# A table of lattice parameter b and volume per atom for crystals of space group Pmmm

For 12 crystals of space group Pmmm, the table gives the lattice parameter b and volume per atom. These are calculated values, obtained with vdW-DF-cx in VASP 6.6.1. Note that the mean atomic mass comes from the formula alone, not from the calculations.

```
crystal,mean atomic mass (u),b (Å),volume per atom (Å³)
NiPdPtRu,115.32,3.7758,13.46
NiPtIrRu,136.77,3.7700,13.41
MnNiPtRu,102.45,3.7437,12.74
CoNiPtRu,103.44,3.7009,12.42
FeCoNiPt,92.14,3.6164,12.00
FeCoNiPd,69.97,3.5884,11.84
MnFe2Ni,56.33,3.9268,11.22
Ta3NbC4,85.47,4.4645,11.11
Mn2Fe4CoNi,56.36,3.9578,11.10
MnFe2Co,56.39,3.9658,10.94
Ta3VC4,80.23,4.3989,10.60
MnFeCoNi,57.10,3.4582,10.42
```

The volume per atom is largest for NiPdPtRu, with 13.46 Å³, and smallest for MnFeCoNi, with 10.42 Å³. The volume per atom and the mean atomic mass tend to move in the same direction here, so crystals with a larger volume per atom generally have a higher mean atomic mass. One exception is MnFe2Ni, with a volume per atom of 11.22 Å³ and a mean atomic mass of 56.33 u, compared with Ta3VC4, with a volume per atom of 10.60 Å³ and a mean atomic mass of 80.23 u. Its volume per atom is larger, but its mean atomic mass is lower. The 4 crystals that contain ruthenium have a mean volume per atom of 13.01 Å³, and the others one of 11.15 Å³. These calculations do not settle whether each crystal can be made. A few of them have so far been described only on paper.